The following table gathers calculated values of the gap between filled and empty levels, distance to the site's neighbours and change in volume per atom for 10 tungsten-doped crystals that contain oxygen. All of them come from PBEsol calculations carried out in VASP.

| crystal | crystal structure | defect | gap between filled and empty levels (eV) | mean distance to neighbours (Å) | change in volume (%) |
|---|---|---|---|---|---|
| Rb2MoO4 | C2/m | W-doped, cell of 28 atoms | 4.45 | 1.7943 | 0.3 |
| KNbO3 | R3m | W-doped, cell of 35 atoms | 0.00 | 1.9418 | -1.9 |
| TaAlO4 | Cmmm | W-doped, cell of 24 atoms | 0.05 | 1.9649 | -0.9 |
| YNbO4 | P2/c | W-doped, cell of 24 atoms | 0.06 | 1.9061 | 0.1 |
| LiNbO3 | R3c | W-doped, cell of 40 atoms | 0.00 | 1.9398 | -0.2 |
| Li2TaPO6 | R3 | W-doped, cell of 40 atoms | 0.00 | 1.9123 | 4.2 |
| NaNO2 | Imm2 | W-doped, cell of 32 atoms | 0.10 | 2.0768 | -7.0 |
| Al3GaO6 | R3 | W-doped, cell of 40 atoms | 0.76 | 2.0735 | 2.6 |
| LiTa2AgO6 | R3 | W-doped, cell of 40 atoms | 0.00 | 1.9470 | -0.1 |
| MgNb2O6 | P-42_1m | W-doped, cell of 36 atoms | 0.00 | 1.9489 | -0.2 |

The gap between filled and empty levels does not follow the change in volume per atom in any recognisable way across this set.